Notes on change in volume per atom, maximum gap near the Fermi level and distance to the site's neighbours of point defects in crystals that contain gallium

I ran r2SCAN calculations in the unnamed code for 10 point defects in crystals that contain gallium and collected their change in volume per atom, maximum gap near the Fermi level and distance to the site's neighbours in the table below.

```
crystal       crystal structure                      defect  change in volume (%)  max. gap near the Fermi level (eV)  mean distance to neighbours (Å)
GaCuHg2S4                   I-4                      10% Ag                -0.551                                0.36                             2.54
Al2GaInN4                    Cm   C-doped, cell of 32 atoms                 0.968                                1.31                             2.01
Al3GaSb2AsP                  Pm  Ge-doped, cell of 32 atoms                -1.447                                0.87                             2.47
AlGaO3                      R3c  Pb-doped, cell of 40 atoms                 5.030                                2.21                             2.24
Al5GaAs2P4                 P3m1  Pb-doped, cell of 48 atoms                 1.360                                0.83                             2.64
Sc4Al2GaInN8               P2/m  Zn-doped, cell of 32 atoms                 1.087                                1.36                             2.23
Ga4GeO8                    C2/m                     6.25% S                 5.261                                2.25                             2.24
GaP                 zinc blende  Te-doped, cell of 54 atoms                 1.215                                1.83                             2.64
Ga2Te5                     I4/m                    12.5% Zn                -1.805                                1.24                             2.67
GaCdSbS                     R3m  Ge-doped, cell of 28 atoms                 0.885                                0.46                             2.59
```

I get the largest change in volume per atom for Ga4GeO8 with 6.25% S, at 5.261 %, and the smallest change in volume per atom for Ga2Te5 with 12.5% Zn, at -1.805 %. On the whole, the maximum gap near the Fermi level is larger where the change in volume per atom is larger. Pb-doped Al5GaAs2P4 and C-doped Al2GaInN4 go against this. Pb-doped Al5GaAs2P4 has the larger change in volume per atom of the two, 1.360 % compared with 0.968 %, but its maximum gap near the Fermi level, 0.83 eV, is smaller than the 1.31 eV of C-doped Al2GaInN4. I see the same break in the pattern for Ge-doped GaCdSbS compared with Ga2Te5 with 12.5% Zn. Ge-doped GaCdSbS has a larger change in volume per atom, 0.885 % to -1.805 %, while its maximum gap near the Fermi level (0.46 eV) is smaller than that of Ga2Te5 with 12.5% Zn (1.24 eV).